## Densities of states near the Fermi level in a set of crystals of four elements

We calculated the densities of states near the Fermi level of 11 crystals of four elements with SCAN, using VASP. The table shows the results. All structures used here had first been relaxed with PBE+D3(BJ). The mean atomic mass in the table is not a calculated result but follows directly from the formula.

```
crystal	DOS within 0.2 eV of the Fermi level (states/eV per atom)	mean atomic mass (u)
GaBPN (P3m1)	0.210	31.4
GaCuCl2F2 (P4mm)	0.217	40.4
VInP2Cl2 (P-6m2)	0.706	49.8
TaMoSe2S2 (P3m1)	0.416	83.2
ZrNbTeS3 (P3m1)	0.743	68.0
LaYC2I2 (Cm)	0.298	84.3
TaReTeSe3 (P3m1)	0.777	121.9
TiSnSe2S2 (C2/m)	0.230	64.8
NbMoTe2Se2 (P-6m2)	0.801	100.3
TaMoTeSe3 (P3m1)	0.610	106.9
InCuCl2F2 (P4mm)	0.223	47.9
```

The density of states near the Fermi level of NbMoTe2Se2, 0.801 states/eV per atom, is the highest value in the table, and that of GaBPN, 0.210 states/eV per atom, is the lowest. The mean atomic mass and the density of states near the Fermi level tend to rise together: a higher mean atomic mass usually goes with a higher density of states near the Fermi level. LaYC2I2 goes against this tendency: its mean atomic mass is higher than that of VInP2Cl2 (84.3 u against 49.8 u), yet its density of states near the Fermi level is lower (0.298 states/eV per atom against 0.706 states/eV per atom). The 4 crystals that contain tellurium have a mean density of states near the Fermi level of 0.733 states/eV per atom, while the others have one of 0.329 states/eV per atom.